For 8 crystals with the half-Heusler structure, the band gaps were calculated with G0W0@PBE, using VASP, and are collected in the table below. The crystal structures were relaxed beforehand with PBEsol. Of the listed quantities, the mean atomic mass is the one that does not depend on the calculations, since the formula determines it.

| crystal | band gap (eV) | mean atomic mass (u) |
|---|---|---|
| ZrCoSb | 1.328 | 90.64 |
| TiNF | 2.633 | 26.96 |
| HfPdSi | 1.054 | 104.33 |
| TiIrSb | 1.248 | 120.62 |
| VCoGe | 0.948 | 60.84 |
| HfPdSn | 0.699 | 134.54 |
| HfPdPb | 0.587 | 164.04 |
| HfPdGe | 0.902 | 119.18 |

- Of the crystals in the table, TiNF has the largest band gap (2.633 eV) and HfPdPb has the smallest band gap (0.587 eV).
- Crystals with a higher mean atomic mass tend to have a smaller band gap, though not without exception.
- An exception can be seen in TiIrSb and VCoGe. With a mean atomic mass of 120.62 u against 60.84 u, TiIrSb has the higher mean atomic mass, and still its band gap is larger: 1.248 eV against 0.948 eV for VCoGe.
- The band gap drops steadily down the group, as the series HfPdSi 1.054 eV, HfPdGe 0.902 eV, HfPdSn 0.699 eV, HfPdPb 0.587 eV shows.
- If we take only the 4 crystals that contain palladium, the mean band gap is 0.810 eV. The crystals outside this group give a mean of 1.539 eV.